The table below lists the maximum shift of a host atom and outward shift of the neighbours of 11 cadmium vacancies in crystals that contain tellurium, as calculated with MACE-MPA-0+D3(BJ) in MACE 0.3.16.

| crystal | crystal structure | defect | max. shift of a host atom (Å) | mean outward shift of neighbours (Å) |
|---|---|---|---|---|
| MgCdTe2 | P3m1 | Cd vacancy, cell of 35 atoms | 0.28 | -0.254 |
| Mg2Cd2Te3S | Pmm2 | Cd vacancy (next to 4 Te), cell of 31 atoms | 0.28 | -0.253 |
| Cd6TeS5 | P3m1 | Cd vacancy (site 3 of 6), cell of 35 atoms | 0.29 | -0.199 |
| CdTe | zinc blende | Cd vacancy, cell of 31 atoms | 0.30 | -0.296 |
| ZnCdTe2 | P-4m2 | Cd vacancy, cell of 31 atoms | 0.32 | -0.303 |
| HgCdTe2 | Cm | Cd vacancy (site 1 of 3), cell of 35 atoms | 0.33 | -0.289 |
| Cd2TeSe | R3m | Cd vacancy (next to 1 Se and 3 Te), cell of 31 atoms | 0.34 | -0.317 |
| AlInCdTe4 | I-4 | Cd vacancy, cell of 34 atoms | 0.35 | -0.338 |
| ZnCd3Te2Se2 | Cmm2 | Cd vacancy (site 1 of 2), cell of 31 atoms | 0.38 | -0.269 |
| Zn3Cd3TeSe3S2 | P31m | Cd vacancy, cell of 35 atoms | 0.42 | -0.270 |
| Cd4TeSe2S | Pm | Cd vacancy (site 3 of 4), cell of 31 atoms | 0.51 | -0.232 |

Comparing the maximum shift of a host atom with the outward shift of the neighbours across the table reveals no consistent pattern. Of the crystals listed, the Cd vacancy in Cd6TeS5 has the largest outward shift of the neighbours, at -0.199 Å, and the Cd vacancy in AlInCdTe4 the smallest outward shift of the neighbours, at -0.338 Å. The mean outward shift of the neighbours is -0.239 Å among the 4 crystals that contain sulfur and -0.295 Å among those that do not.